This table collects calculated band gap, Young's modulus, maximum zone-centre phonon frequency without LO shift and elastic constant C11 for 10 crystals that contain tellurium, obtained with PBEsol in VASP 6.6.1.

| crystal | structure | band gap (eV) | Young's modulus (GPa) | max. phonon at Γ, no LO shift (cm⁻¹) | C11 (GPa) |
|---|---|---|---|---|---|
| AgBiTe2 | R-3m | 0.0 | 55.2 | 117.08 | 87 |
| In2CuAsTe2 | I-4m2 | 0.0 | 58.3 | 207.32 | 87 |
| CdHgTeS | P4/mmm | 0.0 | 66.6 | 166.16 | 102 |
| ScAuTe2 | R-3m | 0.0 | 25.9 | 251.16 | 41 |
| ZnCoTe2 | P-3m1 | 0.0 | 84.2 | 202.68 | 135 |
| TlSbTe2 | R-3m | 0.0 | 55.2 | 134.13 | 72 |
| Li2HgSiTe4 | I-42m | 0.8 | 26.1 | 374.81 | 43 |
| Zn2CdTe3 | P6_3mc | 0.8 | 50.9 | 196.92 | 72 |
| SrAl2Te4 | I422 | 1.3 | 43.0 | 342.21 | 39 |
| MgTe | zinc blende | 2.3 | 31.6 | 238.40 | 46 |

The elastic constant C11 ranges from 39 GPa for SrAl2Te4 to 135 GPa for ZnCoTe2. The Young's modulus and the elastic constant C11 tend to rise together across the table. SrAl2Te4 has a higher Young's modulus than Li2HgSiTe4, 43.0 GPa against 26.1 GPa. Its elastic constant C11 is nevertheless lower, 39 GPa against 43 GPa.